## Minimum direct gap and electron affinity across films that contain carbon

This table covers 18 films that contain carbon. It shows minimum direct gap and electron affinity. These were computed with r2SCAN, using VASP. Before these calculations, the structures had been relaxed with PBEsol.

| crystal | crystal structure | film | minimum direct gap (eV) | electron affinity (eV) |
|---|---|---|---|---|
| Si3Sn2C(100) | Imm2 | 11.2 Å | 0.208 | 4.596 |
| Ge7C(11-20) | P3m1 | 9.5 Å | 0.253 | 4.451 |
| MoSi3C4(11-20) | P3m1 | 6.2 Å | 0.372 | 4.499 |
| MgSnCS(11-20) | R3m | 5.7 Å | 0.486 | 3.304 |
| SiC3(11-20) | R3m | 5.6 Å | 0.524 | 4.667 |
| TaSi3C4(11-20) | P3m1 | 6.3 Å | 0.690 | 4.077 |
| Si3SnC4(11-20) | P3m1 | 8.0 Å | 0.764 | 4.459 |
| Si2GeC(11-20) | P3m1 | 3.4 Å | 0.767 | 4.293 |
| SiSnC2(11-20) | R3m | 10.0 Å | 0.864 | 4.546 |
| Al2TeC(11-20) | R3m | 9.1 Å | 0.874 | 3.814 |
| Si4GeC(11-20) | P3m1 | 3.6 Å | 0.898 | 4.467 |
| LaLuCO(11-20) | R3m | 7.1 Å | 0.909 | 1.822 |
| VAlC2(11-20) | R3m | 9.8 Å | 0.951 | 3.790 |
| TiSiC2(11-20) | P3m1 | 6.5 Å | 1.063 | 3.323 |
| Ga2CS(11-20) | R3m | 10.5 Å | 1.336 | 3.906 |
| LiC(010) | Immm | 9.6 Å | 3.391 | 3.138 |
| SiC(10-10) | wurtzite | 13.3 Å, H-capped | 3.403 | 2.141 |
| CO2(0001) | P3_121 | 7.7 Å | 6.212 | 3.671 |

- Compare electron affinity and minimum direct gap. In most cases, the crystal with the larger electron affinity has the smaller minimum direct gap.
- The tendency does not hold for Si4GeC(11-20) and MgSnCS(11-20). The electron affinity is 4.467 eV for Si4GeC(11-20) and 3.304 eV for MgSnCS(11-20). The minimum direct gap is 0.898 eV for Si4GeC(11-20) and 0.486 eV for MgSnCS(11-20), so larger for Si4GeC(11-20).
- A further exception is CO2(0001) compared with LaLuCO(11-20). CO2(0001) has a larger electron affinity (3.671 eV vs. 1.822 eV), but its minimum direct gap is larger (6.212 eV vs. 0.909 eV).
- The largest electron affinity in the table belongs to SiC3(11-20). The smallest belongs to LaLuCO(11-20).